**Results for crystals that contain aluminium: density of states near the Fermi level, formation energy and volume per atom**

Scope: 6 crystals that contain aluminium. Quantities: density of states near the Fermi level, formation energy and volume per atom. All were calculated with rev-vdW-DF2 in CP2K.

```
crystal      structure  DOS within 0.2 eV of the Fermi level (states/eV per atom)  formation energy (eV/atom)  volume per atom (Å³)
Al2InAsN2        I-4m2                                                      0.171                       -0.47                  16.1
Al2Cu5Pt          R-3m                                                      0.271                       -0.26                  13.0
Al2Cu5Rh          R-3m                                                      0.308                       -0.21                  12.8
NbAlAs2Cl2        P2/m                                                      0.500                       -0.57                  21.2
Ba2AlPd2          Fdd2                                                      0.690                       -0.60                  27.2
AlIr3       Cu3Au type                                                      1.042                       -0.29                  14.2
```

For all crystals in the table, the formation energy and the volume per atom give opposite orders. The volume per atom of Ba2AlPd2 is the largest in the set (27.2 Å³). The volume per atom of Al2Cu5Rh is the smallest (12.8 Å³).